For each of 9 films with (010) faces, we calculated the band gap and ionisation energy with vdW-DF-cx, using SIESTA. The crystal structures used here had been relaxed beforehand with PBE.

| crystal | crystal structure | film | band gap (eV) | ionisation energy (eV) |
|---|---|---|---|---|
| Si2N2O(010) | Cmc2_1 | 11.1 Å | 3.0 | 6.639 |
| MgZn4CdO6(010) | Cm | 10.0 Å | 1.5 | 6.396 |
| Cd5Se2S3(010) | Cm | 4.3 Å | 2.2 | 5.867 |
| Ta2O5(010) | Cmmm | 13.1 Å | 0.8 | 5.527 |
| TaAlN2O(010) | Cc | 9.2 Å | 1.4 | 4.972 |
| GaIn3Sb4(010) | Cm | 4.6 Å | 1.1 | 4.766 |
| Ga2SbAs(010) | Pmc2_1 | 7.3 Å | 0.4 | 4.436 |
| RbKLa2Te4(010) | C2/m | 7.1 Å | 1.1 | 3.874 |
| Sc5InN6(010) | Cmmm | 20.5 Å | 0.3 | 3.820 |

Of all the crystals in the table, Si2N2O(010) has the largest band gap (3.0 eV) and Sc5InN6(010) has the smallest band gap (0.3 eV). Crystals with a higher ionisation energy tend to have a larger band gap as well, though not without exceptions. The rule does not hold for every pair. Although Ta2O5(010) has the higher ionisation energy (5.527 eV, compared with 4.766 eV for GaIn3Sb4(010)), its band gap of 0.8 eV is smaller than the 1.1 eV of GaIn3Sb4(010).